The table below collects the estimated Vickers hardness, density and minimum optical phonon frequency for 10 crystals of space group Pmm2 that contain phosphorus. Every value comes from a MACE-MPA-0 calculation carried out in MACE.

```
crystal     estimated Vickers hardness (GPa)  density (g/cm³)  min. optical phonon at Γ (cm⁻¹)
In4SbAs2P                               3.06            5.224                               44
In3As2P                                 3.51            5.084                               39
GaInSbP                                 3.59            5.000                               62
AlInSbP                                 3.92            4.426                               66
Ga4SbAs2P                               4.92            4.974                               58
AlGaSbP                                 5.04            4.171                               82
Al3In3AsP5                              5.54            3.797                               54
Al4As3P                                 5.67            3.331                               91
Al3BAs2P2                               6.00            3.203                               88
B4SbAsP2                                9.98            4.545                              106
```

A higher density mostly goes together with a lower estimated Vickers hardness in this set, with some exceptions. Set against Al3In3AsP5, B4SbAsP2 breaks the pattern: with 4.545 g/cm³ its density is higher than the 3.797 g/cm³ of Al3In3AsP5, but with 9.98 GPa its estimated Vickers hardness is higher than the 5.54 GPa of Al3In3AsP5. The mean density is 3.786 g/cm³ among the 5 crystals that contain aluminium and 4.965 g/cm³ among the rest. The density is highest for In4SbAs2P, with 5.224 g/cm³, and lowest for Al3BAs2P2, with 3.203 g/cm³. Whether every crystal in this set can be made is not something these calculations reveal, and some of the structures exist only on paper.